The volume per atom and density of crystals that contain silicon

The 6 crystals that contain silicon in the table below are compared by their volume per atom and density, which were computed with Quantum ESPRESSO 7.5 at the vdW-DF3-opt1 level. The column for mean atomic mass follows from the formula alone and is therefore not a calculated result.

```
crystal     structure  volume per atom (Å³)  density (g/cm³)  mean atomic mass (u)
SiSe2          rutile                 21.11            4.877                 62.01
SiS2           rutile                 17.51            2.915                 30.74
Pt2Si    antifluorite                 15.49           14.945                139.41
NiSiGe   half-Heusler                 14.15            6.234                 53.14
WSi2           P6_222                 13.55            9.807                 80.00
SiO2           rutile                  7.90            4.210                 20.03
```

At 14.945 g/cm³, the density of Pt2Si is the highest in the table, whereas SiS2 has the lowest density, with 2.915 g/cm³. The mean atomic mass and the density appear to be linked, since a higher mean atomic mass generally comes with a higher density in this set.

When SiSe2 and NiSiGe are compared, the tendency is reversed: SiSe2 has the higher mean atomic mass, 62.01 u against 53.14 u, yet its density is lower, 4.877 g/cm³ against 6.234 g/cm³. Since the atoms of SiSe2 take up more room than those of NiSiGe (21.11 Å³ against 14.15 Å³), it ends up less dense despite its heavier atoms. Density being mean atomic mass over volume per atom, this difference in volume accounts for the result.